Calculated net spin moments per atom for a set of crystals that contain cobalt

Tabulated are calculated net spin moments per atom (optB88-vdW, SIESTA 5.4.2) for 12 crystals that contain cobalt. The underlying crystal structures were obtained by relaxation with PBEsol. Mean atomic masses are taken from the formulas rather than computed.

\begin{tabular}{lrrr}
\hline
crystal & structure & net moment per atom (μB) & mean atomic mass (u) \\
\hline
Co2AgIr & Pmm2 & 0.98 & 104.5 \\
CoPd & Pmmn & 1.04 & 82.7 \\
FeCoPd2 & P2/m & 1.33 & 81.9 \\
Co5Os & R32 & 0.74 & 80.8 \\
Fe3CoNiPt & P4mm & 1.83 & 80.0 \\
Al4CoNiPt2 & I4mm & 0.07 & 77.0 \\
Co3Pd & C2/m & 1.34 & 70.8 \\
Co3Ru & R-3m & 0.99 & 69.5 \\
Fe2CoPd & Pmma & 1.92 & 69.3 \\
Co12W & Im-3 & 1.17 & 68.5 \\
TiCo & CsCl type & 0.22 & 53.4 \\
Co2B & I4/mcm & 0.56 & 42.9 \\
\hline
\end{tabular}

Net spin moment per atom and mean atomic mass show no clear relation in this table. The net spin moment per atom ranges from 0.07 μB for Al4CoNiPt2 to 1.92 μB for Fe2CoPd. The 3 crystals that contain iron have a mean net spin moment per atom of 1.69 μB, against 0.79 μB for the rest.